# Computed formation energy and density of states near the Fermi level of crystals of three elements

Here are formation energy and density of states near the Fermi level for 7 crystals of three elements. The calculations used PBE+D3(BJ) and were carried out in GPAW.

| crystal | formation energy (eV/atom) | DOS within 0.2 eV of the Fermi level (states/eV per atom) |
|---|---|---|
| CuSbS2 (Pmn2_1) | −0.26 | 0.091 |
| AsHSe3 (R-3) | 0.23 | 0.491 |
| Cu2TeS (P4mm) | −0.09 | 0.587 |
| VAlTe4 (P2/m) | −0.24 | 0.612 |
| VAlS4 (P-6m2) | −0.75 | 0.653 |
| ReSeS (P6_3mc) | −0.27 | 0.722 |
| CuHgI4 (P-4m2) | −0.45 | 0.746 |

Crystals with a higher formation energy mostly have a lower density of states near the Fermi level. Cu2TeS and CuSbS2 run against this tendency. The formation energy of Cu2TeS is higher, at −0.09 eV/atom against −0.26 eV/atom. Yet its density of states near the Fermi level is higher, at 0.587 states/eV per atom against 0.091 states/eV per atom. The density of states near the Fermi level ranges from 0.091 states/eV per atom for CuSbS2 to 0.746 states/eV per atom for CuHgI4.